### Point defects in crystals that contain aluminium: change in volume per atom and distance to the site's neighbours

This table summarizes change in volume per atom and distance to the site's neighbours of 20 point defects in crystals that contain aluminium, as computed at the SevenNet-l3i5 level with SevenNet.

```
crystal      crystal structure                      defect  change in volume (%)  mean distance to neighbours (Å)
LaAlO3                    R-3c  Si-doped, cell of 40 atoms                −1.512                             1.82
Al5InP6                   P3m1                     4.17% C                −2.554                             2.05
ScAlGa2N4                 P3m1  Sn-doped, cell of 32 atoms                 2.827                             2.10
Hf3Al4C6                  R-3m                      25% Sn                 4.998                             2.23
Ta3Al3N8                  R-3m   P-doped, cell of 28 atoms                 3.451                             2.31
AlP                zinc blende  Ga-doped, cell of 32 atoms                −0.012                             2.40
GaAlAs2                    R3m  Si-doped, cell of 28 atoms                −0.494                             2.42
AlAs                  wurtzite  Ge-doped, cell of 36 atoms                 0.293                             2.50
Al2Co                CdI2 type                    5.56% Ga                 0.315                             2.50
La3AlO                   Pm-3m   N-doped, cell of 40 atoms                 0.690                             2.51
AlGaInBP4                   Pm  Cd-doped, cell of 32 atoms                −3.560                             2.52
AlGa2In3As6              P-4m2  Si-doped, cell of 24 atoms                −0.142                             2.53
Al2CdS4                 spinel                      25% Mg                 2.599                             2.56
AlRu                 CsCl type  Fe-doped, cell of 32 atoms                −0.283                             2.63
Al2NiPt                 Pmn2_1                    12.5% Ga                 1.378                             2.73
NbAlRu2                Heusler  Hg-doped, cell of 32 atoms                 1.123                             2.79
AlCu                 NiAs type                      25% Au                 8.003                             2.83
ZrAl3                   I4/mmm                       25% W                −3.871                             2.84
BaAlBO3F2                P-62c  Sr-doped, cell of 48 atoms                −1.543                             2.87
Al5Cu                    P-3m1  Pb-doped, cell of 24 atoms                 4.508                             2.91
```

The tabulated values show no consistent link between change in volume per atom and distance to the site's neighbours. The largest change in volume per atom in the table belongs to AlCu with 25% Au (8.003 %), the smallest to ZrAl3 with 25% W (−3.871 %). A mean change in volume per atom of −2.085 % is found for the 3 crystals that contain indium. The remaining crystals average 1.322 %.